Films that contain selenium: ionisation energy and minimum direct gap

We look at the ionisation energy and minimum direct gap of 10 films that contain selenium. The numbers are calculated, not measured. The method is LDA, and the program is VASP.

```
crystal	crystal structure	film	ionisation energy (eV)	minimum direct gap (eV)
CuBiSeO(100)	P4/nmm	3.9 Å	3.98	0.5
K2Se3(110)	Cmc2_1	17.9 Å	4.44	0.8
Pb3TeSeS(11-20)	P3m1	6.4 Å	4.70	0.7
TlSe(101)	I4/mcm	5.2 Å	4.75	0.8
Ge2SnTe2Se(11-20)	P3m1	4.1 Å	4.77	0.7
LiBSe2(11-20)	P3m1	3.5 Å	5.81	2.4
MgHgSe2(11-20)	P3m1	6.4 Å	5.93	1.6
Zn2SeS(11-20)	P3m1	9.6 Å	6.02	2.2
Zn5Se2S3(11-20)	R3m	3.8 Å	6.11	2.7
BeSe(110)	zinc blende	5.4 Å	6.24	2.1
```

A higher ionisation energy usually means a larger minimum direct gap in this table. The link is a tendency, not an exact one. Compare Ge2SnTe2Se(11-20) with K2Se3(110). The ionisation energy of Ge2SnTe2Se(11-20) is higher, 4.77 eV against 4.44 eV. But the minimum direct gap of Ge2SnTe2Se(11-20) is smaller, 0.7 eV against 0.8 eV.